### A table of crystals of three elements with their volume per atom and minimum direct gap

We calculated the volume per atom and minimum direct gap of 9 crystals of three elements with PBE in Quantum ESPRESSO, and the table collects the results.

```json
[
  {"crystal": "ZrTiS4", "structure": "P4/nbm", "volume per atom (Å³)": 19.800, "minimum direct gap (eV)": 0.307},
  {"crystal": "Ca2AsF", "structure": "R-3m", "volume per atom (Å³)": 22.623, "minimum direct gap (eV)": 0.851},
  {"crystal": "LiBiO3", "structure": "C2/c", "volume per atom (Å³)": 14.214, "minimum direct gap (eV)": 0.950},
  {"crystal": "MgCo2O4", "structure": "spinel", "volume per atom (Å³)": 9.714, "minimum direct gap (eV)": 0.971},
  {"crystal": "Zr2N2O", "structure": "P1", "volume per atom (Å³)": 13.006, "minimum direct gap (eV)": 1.966},
  {"crystal": "Si4SnC5", "structure": "P3m1", "volume per atom (Å³)": 11.596, "minimum direct gap (eV)": 2.217},
  {"crystal": "LaLuO3", "structure": "I4/mcm", "volume per atom (Å³)": 14.474, "minimum direct gap (eV)": 3.035},
  {"crystal": "KMgH3", "structure": "cubic perovskite", "volume per atom (Å³)": 12.956, "minimum direct gap (eV)": 4.528},
  {"crystal": "AlHO2", "structure": "Pmn2_1", "volume per atom (Å³)": 7.267, "minimum direct gap (eV)": 5.683}
]
```

Crystals with a larger minimum direct gap mostly have a smaller volume per atom. For LaLuO3 and MgCo2O4, the minimum direct gap is 3.035 eV and 0.971 eV, and the volume per atom is 14.474 Å³ and 9.714 Å³. Here the crystal with the larger minimum direct gap has the larger volume per atom, against the tendency. The largest minimum direct gap belongs to AlHO2, at 5.683 eV. The smallest belongs to ZrTiS4, at 0.307 eV.